## The volumes per atom of crystals that contain cadmium

Listed below are 11 crystals that contain cadmium together with their volumes per atom, as calculated with MACE-MPA-0+D3(BJ) using MACE. The mean atomic mass requires no calculation, since it is determined by the formula alone.

<table>
<tr><th>crystal</th><th>structure</th><th>mean atomic mass (u)</th><th>volume per atom (Å³)</th></tr>
<tr><td>Mg5CdO6</td><td>Cm</td><td>27.5</td><td>12.523</td></tr>
<tr><td>MgCdO2</td><td>P-4m2</td><td>42.2</td><td>14.086</td></tr>
<tr><td>MgCdS2</td><td>P-4m2</td><td>50.2</td><td>23.756</td></tr>
<tr><td>CdAg2GeS4</td><td>Pmn2_1</td><td>66.1</td><td>22.772</td></tr>
<tr><td>MgCdSe2</td><td>P-4m2</td><td>73.7</td><td>27.418</td></tr>
<tr><td>Zn3CdTe2Se2</td><td>Pm</td><td>90.2</td><td>26.886</td></tr>
<tr><td>Zn2Cd2Te2SeS</td><td>Amm2</td><td>90.2</td><td>27.575</td></tr>
<tr><td>CdHgS2</td><td>R3m</td><td>94.3</td><td>25.714</td></tr>
<tr><td>MgCdTe2</td><td>P3m1</td><td>98.0</td><td>34.223</td></tr>
<tr><td>Cd6Te5Se</td><td>Cm</td><td>116.0</td><td>34.020</td></tr>
<tr><td>CdHgTeSe</td><td>Pmm2</td><td>129.9</td><td>32.163</td></tr>
</table>

For most pairs of crystals, the one with the larger volume per atom also has the higher mean atomic mass. The trend does not hold for MgCdSe2 and CdHgS2. Although the volume per atom of MgCdSe2 is larger, at 27.418 Å³ compared with 25.714 Å³, its mean atomic mass is lower: 73.7 u against 94.3 u. Of the crystals in the table, 5 contain tellurium. Their mean volume per atom is 30.973 Å³, against 21.045 Å³ for the others. The volume per atom rises steadily along the series MgCdO2 14.086 Å³, MgCdS2 23.756 Å³, MgCdSe2 27.418 Å³, in which one element descends its group of the periodic table. The volume per atom ranges from 12.523 Å³ for Mg5CdO6 to 34.223 Å³ for MgCdTe2.